The table lists ionisation energy and band gap for 18 films that contain aluminium. All values were obtained from PBE+D3 calculations in CP2K 2026.2. Prior to these calculations, the geometries were relaxed using PBEsol.

| crystal | crystal structure | film | ionisation energy (eV) | band gap (eV) |
|---|---|---|---|---|
| Al2InP3(11-20) | P3m1 | 7.9 Å | 5.75 | 1.434 |
| AlB2PN2(100) | Imm2 | 5.3 Å | 4.52 | 0.412 |
| AlInO3(11-20) | R3c | 7.7 Å | 6.69 | 1.806 |
| Al5As4P(11-20) | R3m | 8.0 Å | 5.53 | 1.183 |
| GaAlSb2(100) | P-4m2 | 10.9 Å | 4.64 | 0.495 |
| GaAlN2(010) | Cm | 6.3 Å | 5.88 | 2.380 |
| AlGaBi2(11-20) | P3m1 | 4.5 Å | 4.77 | 1.150 |
| Al2SbAs(11-20) | P3m1 | 4.2 Å | 5.50 | 1.693 |
| AlInCu2O4(11-20) | P-3m1 | 7.7 Å | 4.40 | 0.219 |
| AlGa2As3(11-20) | P3m1 | 8.0 Å | 5.10 | 1.039 |
| Al2Ga3P5(11-20) | R3m | 7.7 Å | 5.66 | 1.282 |
| LaAlO3(11-20) | R-3c | 8.0 Å | 6.21 | 3.788 |
| InAlN2(010) | Pna2_1 | 13.3 Å | 5.58 | 1.387 |
| Al2PN(11-20) | R3m | 5.2 Å | 5.22 | 0.848 |
| AlInAsP(11-20) | P3m1 | 4.1 Å | 5.70 | 1.931 |
| AlGaInAs3(010) | Imm2 | 8.2 Å | 5.00 | 1.004 |
| Al2BP3(100) | I-4m2 | 7.2 Å | 5.28 | 0.290 |
| Al2GaN3(110) | – | 9 Å, Ga at the surface | 4.57 | 0.405 |

The data show a tendency for ionisation energy to be higher where band gap is larger. For AlGaBi2(11-20) and Al2BP3(100), the trend is reversed: 1.150 eV against 0.290 eV in band gap, but 4.77 eV against 5.28 eV in ionisation energy, so the ionisation energy of AlGaBi2(11-20) is lower. We find the lowest ionisation energy for AlInCu2O4(11-20), 4.40 eV, and the highest for AlInO3(11-20), 6.69 eV.